# Crystals of three elements: volume per atom and density

For 17 crystals of three elements, volume per atom and density were calculated with PET-OMat-S in UPET and are tabulated below. Unlike the other columns, the mean atomic mass is fixed by the formula alone.

\begin{tabular}{lrrrr}
\hline
crystal & structure & volume per atom (Å³) & mean atomic mass (u) & density (g/cm³) \\
\hline
CdAuSn8 & C222 & 27.3 & 125.91 & 7.65 \\
Ni4Hg3Sn3 & P2/m & 18.3 & 119.27 & 10.82 \\
Cd2SeS & Pmc2\_1 & 28.0 & 83.96 & 4.98 \\
WGeC2 & P3m1 & 12.8 & 70.12 & 9.11 \\
Ca2LiAg3 & P-3m1 & 23.6 & 68.45 & 4.83 \\
Zr3HfC4 & Pm-3m & 12.9 & 62.53 & 8.04 \\
ZnSnP2 & P-4m2 & 23.2 & 61.51 & 4.40 \\
Ga2AsP & I-42d & 22.3 & 61.34 & 4.58 \\
ZrNiSi2 & P4mm & 15.2 & 51.52 & 5.63 \\
YCuO2 & P6\_3/mmc & 15.6 & 46.11 & 4.92 \\
TaHO3 & R-3c & 9.1 & 45.99 & 8.38 \\
ZrVC2 & R-3m & 10.9 & 41.55 & 6.30 \\
Ni3TeO6 & R3 & 10.7 & 39.97 & 6.18 \\
Mn2ZnO4 & Imma & 11.3 & 34.18 & 5.00 \\
SrCoF6 & R-3m & 12.8 & 32.57 & 4.23 \\
NaHO & R3m & 10.5 & 13.33 & 2.10 \\
NaPH6 & R-3m & 9.0 & 7.50 & 1.39 \\
\hline
\end{tabular}

A higher mean atomic mass tends to go with a larger volume per atom. WGeC2 and Ga2AsP run against this trend. The mean atomic mass of WGeC2 is higher (70.12 u against 61.34 u), but its volume per atom is smaller (12.8 Å³ against 22.3 Å³). A further exception is TaHO3: its mean atomic mass is higher than that of SrCoF6 (45.99 u vs. 32.57 u), yet its volume per atom is smaller (9.1 Å³ vs. 12.8 Å³). Similar mean atomic mass (62.53 u for Zr3HfC4, 61.34 u for Ga2AsP) does not imply similar volume per atom here: 12.9 Å³ against 22.3 Å³.